## Elastic constants C11, computed for crystals of space group R3m

Below you'll find the elastic constants C11 of 7 crystals of space group R3m. Everything was calculated in UPET at the PET-OMAD-S level. Just to be clear, the mean atomic mass comes from the formula, not from the calculations.

```
crystal	mean atomic mass (u)	C11 (GPa)
Mg2Zn2Te3Se	80.1	69
Cd2SnPb2Se5	115.3	80
Zn5Te3Se2	86.8	92
BeHgS2	68.4	97
SrCaNCl	44.3	108
Ga5SbAs2P2	68.2	118
Si4GeC5	24.5	454
```

Si4GeC5 has the highest elastic constant C11 here, 454 GPa. At the other end is Mg2Zn2Te3Se, with 69 GPa. Crystals with a higher mean atomic mass mostly have a lower elastic constant C11. One exception is Cd2SnPb2Se5 against Mg2Zn2Te3Se: Cd2SnPb2Se5 has the higher mean atomic mass (115.3 u versus 80.1 u), but its elastic constant C11 is higher, 80 GPa versus 69 GPa.